# Crystals of 5 elements, formation energy, bulk modulus and Young's modulus

Table of formation energy, bulk modulus and Young's modulus for 9 crystals of 5 elements. The calculations were done in MACE with MACE-MPA-0. The mean atomic mass is not a calculated result. It follows directly from the formula. One caveat: calculations of this type can't tell whether all of these crystals can be made, and some are only on paper.

| crystal | formation energy (eV/atom) | bulk modulus (GPa) | Young's modulus (GPa) | mean atomic mass (u) |
|---|---|---|---|---|
| CsRbTl2Bi4O8 (C2) | -1.29 | 14.12 | 15.2 | 99.4 |
| BaLiAgGeSe4 (I-4) | -0.94 | 32.80 | 38.7 | 80.1 |
| Mg5ZnHg2Se4S4 (Imm2) | -0.95 | 48.60 | 45.6 | 64.5 |
| AlGa2SbAs2N2 (P3m1) | -0.13 | 60.86 | 51.1 | 58.3 |
| LaCeAu2Bi2Sb2 (Pmm2) | -0.67 | 60.40 | 71.0 | 166.8 |
| Al2GaIn3Cu6O12 (P-31m) | -1.54 | 128.90 | 117.1 | 43.4 |
| MgZn2CdGe2O8 (Imm2) | -1.79 | 142.19 | 141.9 | 38.6 |
| ScInSiGeO7 (P1) | -2.55 | 138.78 | 144.7 | 33.9 |
| TaNb4VC2N4 (Cm) | -0.74 | 336.86 | 327.1 | 57.0 |

Of all crystals in the table, TaNb4VC2N4 has the highest bulk modulus (336.86 GPa) and CsRbTl2Bi4O8 the lowest bulk modulus (14.12 GPa). There is a general tendency for a higher Young's modulus to come with a higher bulk modulus. Compare LaCeAu2Bi2Sb2 with AlGa2SbAs2N2: Young's modulus is 71.0 GPa and 51.1 GPa, bulk modulus is 60.40 GPa and 60.86 GPa. So LaCeAu2Bi2Sb2 has the higher Young's modulus but the lower bulk modulus.